Computed with SCAN (VASP): Fermi velocity and density of states near the Fermi level for 12 crystals of two elements. The structures were relaxed with LDA beforehand. Mean atomic masses are from the formulas, not from the runs.

| crystal | structure | mean Fermi velocity (×10⁵ m/s) | mean atomic mass (u) | DOS within 0.2 eV of the Fermi level (states/eV per atom) |
|---|---|---|---|---|
| DyY | WC type | 1.48 | 125.70 | 2.24 |
| LaY | WC type | 3.08 | 113.91 | 1.59 |
| PbC | R-3m | 7.99 | 109.61 | 0.33 |
| CdAg3 | I4/mmm | 14.71 | 109.00 | 0.25 |
| HfP | NiAs type | 5.50 | 104.73 | 0.44 |
| HfSi | Cmmm | 5.87 | 103.29 | 0.40 |
| TaC | R-3m | 2.98 | 96.48 | 0.35 |
| NiRu | R-3m | 4.42 | 79.88 | 1.06 |
| Co2Pd | CdI2 type | 4.22 | 74.76 | 0.73 |
| PdSi | CsCl type | 9.60 | 67.25 | 0.30 |
| NiSi | P4/mmm | 4.93 | 43.39 | 0.36 |
| VP | NiAs type | 2.67 | 40.96 | 0.56 |

At 14.71 ×10⁵ m/s, the Fermi velocity of CdAg3 is the highest here. The Fermi velocity of DyY, 1.48 ×10⁵ m/s, is the lowest. A higher Fermi velocity usually goes with a lower density of states near the Fermi level. Compare HfP and TaC: the Fermi velocity of HfP is higher (5.50 ×10⁵ m/s against 2.98 ×10⁵ m/s), while its density of states near the Fermi level is higher (0.44 states/eV per atom against 0.35 states/eV per atom).